**Point defects in crystals that contain tin and their calculated gap between filled and empty levels and defect formation energy**

The table gives the gap between filled and empty levels and defect formation energy calculated for 8 point defects in crystals that contain tin. The calculations were performed with VASP at the PBE+D3(BJ) level.

| crystal | crystal structure | defect | gap between filled and empty levels (eV) | defect formation energy (eV) |
|---|---|---|---|---|
| GeSnO4 | Cmmm | Sn-on-Ge antisite, cell of 24 atoms | 1.1 | -0.2 |
| HfSn2Se6 | C2/m | Cu interstitial, cell of 28 atoms | 0.0 | 0.0 |
| GeSn3Se8 | P2/m | Se vacancy (site 1 of 4), cell of 23 atoms | 0.0 | 1.3 |
| Sn2SeS3 | C2/m | S interstitial, cell of 25 atoms | 0.3 | 1.3 |
| Sn4SeS7 | Pm | Sn-on-S antisite (site 5 of 7), cell of 24 atoms | 0.0 | 1.5 |
| ZnSnSe2 | R3m | Sn vacancy, cell of 27 atoms | 0.0 | 1.8 |
| Sn3SeS5 | P3m1 | S-on-Sn antisite (site 1 of 3), cell of 36 atoms | 0.7 | 2.8 |
| MgSn5O6 | Cm | O vacancy (site 2 of 3), cell of 35 atoms | 0.2 | 4.3 |

The highest defect formation energy in the table is found for the O vacancy in MgSn5O6 (4.3 eV), and the lowest for the Sn-on-Ge antisite in GeSnO4 (-0.2 eV). When the defect formation energy is compared with the gap between filled and empty levels, no clear pattern emerges.

Neutral defects are assumed throughout, and the pure elements serve as the reservoir with which atoms are exchanged.